### Transverse speed of sound, mean nearest-neighbour distance and density of states near the Fermi level of crystals of space group P4/mmm

Below are 7 crystals of space group P4/mmm. For each one the table gives the transverse speed of sound, mean nearest-neighbour distance and density of states near the Fermi level, as calculated with r2SCAN in GPAW.

| crystal | transverse speed of sound (km/s) | mean nearest-neighbour distance (Å) | DOS within 0.2 eV of the Fermi level (states/eV per atom) |
|---|---|---|---|
| AlNi | 3.693 | 2.48 | 0.405 |
| MnGa2 | 2.955 | 2.53 | 0.382 |
| CoRu2W | 3.486 | 2.65 | 0.786 |
| NbCoRu2 | 3.452 | 2.68 | 1.053 |
| NbRu | 2.402 | 2.75 | 1.113 |
| HfAl | 2.769 | 2.97 | 0.647 |
| LiSb | 1.837 | 3.12 | 0.269 |

The highest transverse speed of sound in the table belongs to AlNi (3.693 km/s). The lowest transverse speed of sound belongs to LiSb (1.837 km/s). A larger mean nearest-neighbour distance mostly comes with a lower transverse speed of sound in this table, though not in every case. Exceptions exist. For CoRu2W, the mean nearest-neighbour distance is 2.65 Å and the transverse speed of sound 3.486 km/s, for MnGa2 they are 2.53 Å and 2.955 km/s, so the mean nearest-neighbour distance of CoRu2W is larger while its transverse speed of sound is higher.